Volume per atom and density calculated for crystals that contain nickel

Calculations with PBEsol in VASP give the volume per atom and density of the 11 crystals that contain nickel listed in the table below. The mean atomic mass in the table is not a result of the calculations. It follows directly from the formula.

```json
[
  {"crystal": "FeNi3Pd3Pt", "structure": "P-4m2", "mean atomic mass (u)": 93.3, "volume per atom (Å³)": 12.8, "density (g/cm³)": 12.11},
  {"crystal": "Ti3Al4Ni2", "structure": "C222", "mean atomic mass (u)": 41.0, "volume per atom (Å³)": 14.7, "density (g/cm³)": 4.63},
  {"crystal": "Ni3Au3Sn2", "structure": "P-6m2", "mean atomic mass (u)": 125.6, "volume per atom (Å³)": 15.7, "density (g/cm³)": 13.30},
  {"crystal": "Al8Co3Ni2Cu3", "structure": "Pmm2", "mean atomic mass (u)": 43.8, "volume per atom (Å³)": 12.0, "density (g/cm³)": 6.07},
  {"crystal": "ZrHfCo3NiSi4", "structure": "P2", "mean atomic mass (u)": 61.8, "volume per atom (Å³)": 13.1, "density (g/cm³)": 7.82},
  {"crystal": "La4NiO8", "structure": "Cmmm", "mean atomic mass (u)": 57.1, "volume per atom (Å³)": 13.4, "density (g/cm³)": 7.08},
  {"crystal": "SrNiPt", "structure": "Imma", "mean atomic mass (u)": 113.8, "volume per atom (Å³)": 17.8, "density (g/cm³)": 10.60},
  {"crystal": "Sr2NiMoS6", "structure": "Fm-3m", "mean atomic mass (u)": 52.2, "volume per atom (Å³)": 19.9, "density (g/cm³)": 4.36},
  {"crystal": "FeCo3Ni4B4", "structure": "Amm2", "mean atomic mass (u)": 42.6, "volume per atom (Å³)": 8.5, "density (g/cm³)": 8.35},
  {"crystal": "MnFeCo3Ni3", "structure": "P4mm", "mean atomic mass (u)": 58.0, "volume per atom (Å³)": 10.5, "density (g/cm³)": 9.15},
  {"crystal": "Ti2MnNiO6", "structure": "R3", "mean atomic mass (u)": 30.5, "volume per atom (Å³)": 10.1, "density (g/cm³)": 5.03}
]
```

Crystals with a higher mean atomic mass tend to have a higher density as well, though the rule is not without exceptions. The tendency does not hold for La4NiO8 and FeCo3Ni4B4. Here the crystal with the higher mean atomic mass, La4NiO8 (57.1 u against 42.6 u), has the lower density: 7.08 g/cm³ against 8.35 g/cm³. The lower density of La4NiO8 compared with FeCo3Ni4B4 comes from the space its atoms occupy. The volume per atom is 13.4 Å³ for La4NiO8 and 8.5 Å³ for FeCo3Ni4B4, and this outweighs the heavier atoms of La4NiO8, since density is mean atomic mass over volume per atom. The density spans a range from 4.36 g/cm³ for Sr2NiMoS6 up to 13.30 g/cm³ for Ni3Au3Sn2.